HSE06 calculations in the unnamed plane-wave code gave the longitudinal speed of sound and Debye temperature listed here for 11 crystals that contain platinum. Unlike the other columns, the mean atomic mass followed directly from the formula.

<table>
<tr><th>crystal</th><th>structure</th><th>longitudinal speed of sound (km/s)</th><th>elastic Debye temperature (K)</th><th>mean atomic mass (u)</th></tr>
<tr><td>PtPb2</td><td>fluorite</td><td>2.798</td><td>133.81</td><td>203</td></tr>
<tr><td>CoPtF6</td><td>R-3</td><td>3.363</td><td>291.35</td><td>46</td></tr>
<tr><td>CoPt3</td><td>Cu3Au type</td><td>4.255</td><td>288.77</td><td>161</td></tr>
<tr><td>NiPt2Sn</td><td>P4/mmm</td><td>4.526</td><td>309.31</td><td>142</td></tr>
<tr><td>Ta3Pt</td><td>Pm-3n</td><td>4.733</td><td>329.28</td><td>184</td></tr>
<tr><td>Pt4Mo</td><td>I4/m</td><td>4.817</td><td>331.63</td><td>175</td></tr>
<tr><td>Ta4NiPt</td><td>I422</td><td>4.914</td><td>343.41</td><td>163</td></tr>
<tr><td>Pt3Re</td><td>I4/mmm</td><td>4.981</td><td>363.56</td><td>193</td></tr>
<tr><td>Ta2Al3Pt</td><td>P6_3/mmc</td><td>5.537</td><td>428.73</td><td>106</td></tr>
<tr><td>PtSi2</td><td>Pnnm</td><td>5.710</td><td>414.69</td><td>84</td></tr>
<tr><td>Ti4Ni3PtGe4</td><td>P-43m</td><td>6.053</td><td>447.71</td><td>71</td></tr>
</table>

Where the Debye temperature was higher, the longitudinal speed of sound was mostly higher too. The comparison of CoPtF6 with CoPt3 ran the other way. With 291.35 K against 288.77 K, CoPtF6 had the higher Debye temperature, yet its longitudinal speed of sound of 3.363 km/s was lower than the 4.255 km/s of CoPt3. The Debye temperature ranged from 133.81 K for PtPb2 to 447.71 K for Ti4Ni3PtGe4.